Listed below are 14 films with (10-10) faces that contain tantalum with their work function and density of states near the Fermi level, as calculated with PBEsol in GPAW 26.7.0. Before these calculations, all structures had been relaxed using PBE.

| crystal | crystal structure | film | work function (eV) | DOS within 0.2 eV of the Fermi level (states/eV per atom) |
|---|---|---|---|---|
| Ta4V2C3(10-10) | – | 8 Å, V at the surface | 3.44 | 0.72 |
| TaNbW(10-10) | – | 8 Å, Nb at the surface | 3.65 | 0.97 |
| TaW2(10-10) | – | 8 Å, W at the surface | 4.35 | 0.99 |
| Ti3Ta(10-10) | – | 11 Å, Ta at the surface | 4.01 | 1.29 |
| Ta2NbC3(10-10) | P-3m1 | 13.7 Å | 4.25 | 0.31 |
| Ta4W2C3(10-10) | – | 8 Å, W at the surface | 4.12 | 0.65 |
| TaNb3C2(10-10) | – | 11 Å, Ta at the surface | 3.71 | 0.75 |
| TaReW(10-10) | – | 8 Å, Re at the surface | 4.74 | 0.87 |
| Ti4Ta(10-10) | – | 13 Å, Ta at the surface | 4.67 | 1.42 |
| TaVC2(10-10) | R-3m | 5.3 Å | 4.36 | 0.49 |
| Ta2C(10-10) | – | 8 Å, Ta at the surface | 3.78 | 0.86 |
| Ta4Nb2C3(10-10) | – | 8 Å, Nb at the surface | 3.35 | 0.79 |
| TaWMo(10-10) | – | 8 Å, Mo at the surface | 4.11 | 0.93 |
| TaAl(10-10) | R-3m | 6.8 Å | 4.24 | 0.84 |

Sorting the crystals by work function left their values of density of states near the Fermi level without any clear pattern. No crystal in the table exceeded Ti4Ta(10-10) in density of states near the Fermi level, which came to 1.42 states/eV per atom, and none fell below Ta2NbC3(10-10), at 0.31 states/eV per atom.

Taken separately, the 7 crystals that contain carbon averaged 0.65 states/eV per atom in density of states near the Fermi level, while the others averaged 1.04 states/eV per atom. TaW2(10-10) and TaVC2(10-10) had nearly the same work function, 4.35 eV and 4.36 eV, but clearly different values of density of states near the Fermi level, 0.99 states/eV per atom and 0.49 states/eV per atom.